Computed shear modulus, transverse speed of sound and formation energy of crystals that contain niobium

This table gives calculated values of the shear modulus, transverse speed of sound and formation energy for 17 crystals that contain niobium. The calculations used PET-OMAD-S and were carried out in UPET.

```
crystal      structure  shear modulus (GPa)  transverse speed of sound (km/s)  formation energy (eV/atom)
TiNbAl6           C2/m                 87.0                              4.65                     -0.4130
NbSi2           P6_422                118.8                              4.55                     -0.6572
ZrNb3C4          Pm-3m                150.4                              4.44                     -0.7199
Nb4CN3          P4/mmm                150.2                              4.25                     -1.0497
NbWSi4          P4/mmm                135.5                              4.18                     -0.5085
TaNbN2            Amm2                195.6                              4.08                     -1.3581
Zr3Nb2N5          R-3m                126.8                              4.03                     -1.6498
NbSiC2             R3m                 77.6                              3.96                      0.1060
HfNbAl6           Cmmm                 86.1                              3.95                     -0.3935
HfNb3Si4            Pm                 97.3                              3.57                     -0.7385
Ta2Nb2VN5         C2/m                116.2                              3.26                     -1.1490
Ti2Nb2Si3Ge       Pmm2                 59.3                              3.17                     -0.4798
TaNbIr6          Fm-3m                198.2                              3.13                     -0.6476
HfNb3Si2C6        P3m1                 60.1                              3.11                      0.0165
Nb2W3             Fmmm                 77.9                              2.28                     -0.0099
NbPt              R-3m                 66.7                              2.12                     -0.3466
Ti3NbH8          Pm-3m                  8.9                              1.37                     -0.5351
```

The table shows a tendency for the formation energy to decrease as the shear modulus increases, such that crystals with a higher shear modulus mostly have a lower formation energy. A counterexample is provided by TaNbIr6 and Zr3Nb2N5. With a shear modulus of 198.2 GPa, TaNbIr6 exceeds the 126.8 GPa of Zr3Nb2N5 in this respect, yet its formation energy is higher: -0.6476 eV/atom, as opposed to -1.6498 eV/atom for Zr3Nb2N5.